Calculations with PBEsol, performed in GPAW, yield the minimum optical phonon frequency and formation energy of the 12 crystals of space group P3m1 listed below.

```json
[
  {"crystal": "LiCuBrCl", "min. optical phonon at Γ (cm⁻¹)": 34, "formation energy (eV/atom)": -1.034},
  {"crystal": "MgZn3SeS3", "min. optical phonon at Γ (cm⁻¹)": 43, "formation energy (eV/atom)": -0.918},
  {"crystal": "CaZnHgTe3", "min. optical phonon at Γ (cm⁻¹)": 13, "formation energy (eV/atom)": -0.571},
  {"crystal": "MgZnPI", "min. optical phonon at Γ (cm⁻¹)": 59, "formation energy (eV/atom)": -0.455},
  {"crystal": "Sn2PbTe2Se", "min. optical phonon at Γ (cm⁻¹)": 34, "formation energy (eV/atom)": -0.357},
  {"crystal": "B2PN", "min. optical phonon at Γ (cm⁻¹)": 265, "formation energy (eV/atom)": -0.319},
  {"crystal": "MgCd2AsP", "min. optical phonon at Γ (cm⁻¹)": 73, "formation energy (eV/atom)": -0.224},
  {"crystal": "BaSiBH", "min. optical phonon at Γ (cm⁻¹)": 175, "formation energy (eV/atom)": -0.207},
  {"crystal": "BeGeAs2", "min. optical phonon at Γ (cm⁻¹)": 63, "formation energy (eV/atom)": -0.098},
  {"crystal": "AlCuAg", "min. optical phonon at Γ (cm⁻¹)": 84, "formation energy (eV/atom)": -0.035},
  {"crystal": "Si5Sn", "min. optical phonon at Γ (cm⁻¹)": 64, "formation energy (eV/atom)": 0.098},
  {"crystal": "CoCuPdSn", "min. optical phonon at Γ (cm⁻¹)": 118, "formation energy (eV/atom)": 0.176}
]
```

- A higher formation energy goes, as a rule, with a higher minimum optical phonon frequency.
- The tendency does not hold for Si5Sn and B2PN. With a formation energy of 0.098 eV/atom, Si5Sn exceeds B2PN (-0.319 eV/atom), but the minimum optical phonon frequency of Si5Sn, 64 cm⁻¹, is lower than that of B2PN, 265 cm⁻¹.
- The 3 crystals that contain zinc have a mean formation energy of -0.648 eV/atom. For the remaining crystals the mean is -0.222 eV/atom.
- Of all crystals listed, CoCuPdSn has the highest formation energy (0.176 eV/atom) and LiCuBrCl the lowest (-1.034 eV/atom).